**Computed electron affinity, band gap and ionisation energy for films with (010) faces**

For 16 films with (010) faces, the electron affinity, band gap and ionisation energy given below were calculated at the r2SCAN level using VASP.

<table>
<tr><th>crystal</th><th>crystal structure</th><th>film</th><th>electron affinity (eV)</th><th>band gap (eV)</th><th>ionisation energy (eV)</th></tr>
<tr><td>ZnCdTe2(010)</td><td>Cm</td><td>4.4 Å</td><td>3.05</td><td>2.6</td><td>5.6</td></tr>
<tr><td>Ag2S(010)</td><td>Cmcm</td><td>3.5 Å</td><td>3.35</td><td>2.7</td><td>6.1</td></tr>
<tr><td>AlGaInAs3(010)</td><td>Imm2</td><td>4.1 Å</td><td>3.75</td><td>1.7</td><td>5.5</td></tr>
<tr><td>SiSn(010)</td><td>Imm2</td><td>11.1 Å, H-capped</td><td>3.79</td><td>0.9</td><td>4.7</td></tr>
<tr><td>ScInN2(010)</td><td>Pmc2_1</td><td>18.3 Å</td><td>3.84</td><td>1.5</td><td>5.3</td></tr>
<tr><td>Al2GaInN4(010)</td><td>Cm</td><td>4.8 Å</td><td>4.01</td><td>1.4</td><td>5.4</td></tr>
<tr><td>Sn2Te5(010)</td><td>C2/m</td><td>8.6 Å</td><td>4.08</td><td>0.8</td><td>4.9</td></tr>
<tr><td>AlGaIn2P4(010)</td><td>Cm</td><td>10.1 Å</td><td>4.20</td><td>1.4</td><td>5.6</td></tr>
<tr><td>ZrGeO4(010)</td><td>P2_1/c</td><td>4.7 Å</td><td>4.34</td><td>3.5</td><td>7.8</td></tr>
<tr><td>ZrHfSe4(010)</td><td>P2_1/m</td><td>5.9 Å</td><td>4.35</td><td>0.8</td><td>5.2</td></tr>
<tr><td>AlIn2As2P(010)</td><td>Imm2</td><td>6.2 Å</td><td>4.41</td><td>0.8</td><td>5.3</td></tr>
<tr><td>CdBiS2Br(010)</td><td>C2/m</td><td>6.0 Å</td><td>4.55</td><td>1.3</td><td>5.9</td></tr>
<tr><td>Ga3Sb2As(010)</td><td>Imm2</td><td>6.3 Å</td><td>4.68</td><td>0.3</td><td>5.0</td></tr>
<tr><td>InAgS2(010)</td><td>Pna2_1</td><td>16.3 Å</td><td>4.69</td><td>1.3</td><td>6.0</td></tr>
<tr><td>HfSiO4(010)</td><td>Cmmm</td><td>13.1 Å</td><td>5.30</td><td>2.2</td><td>7.5</td></tr>
<tr><td>TiGeO4(010)</td><td>Cmmm</td><td>9.8 Å</td><td>6.60</td><td>1.2</td><td>7.8</td></tr>
</table>

A larger band gap is, for the most part, accompanied by a higher ionisation energy. The tendency does not hold for ZnCdTe2(010) and TiGeO4(010). Although ZnCdTe2(010) has a larger band gap (2.6 eV, against 1.2 eV for TiGeO4(010)), its ionisation energy of 5.6 eV is lower than the 7.8 eV of TiGeO4(010). Among the crystals listed, ZrGeO4(010) has the largest band gap (3.5 eV) and Ga3Sb2As(010) the smallest (0.3 eV). For the 3 crystals that contain oxygen, the band gap averages 2.3 eV. The remaining crystals average 1.3 eV.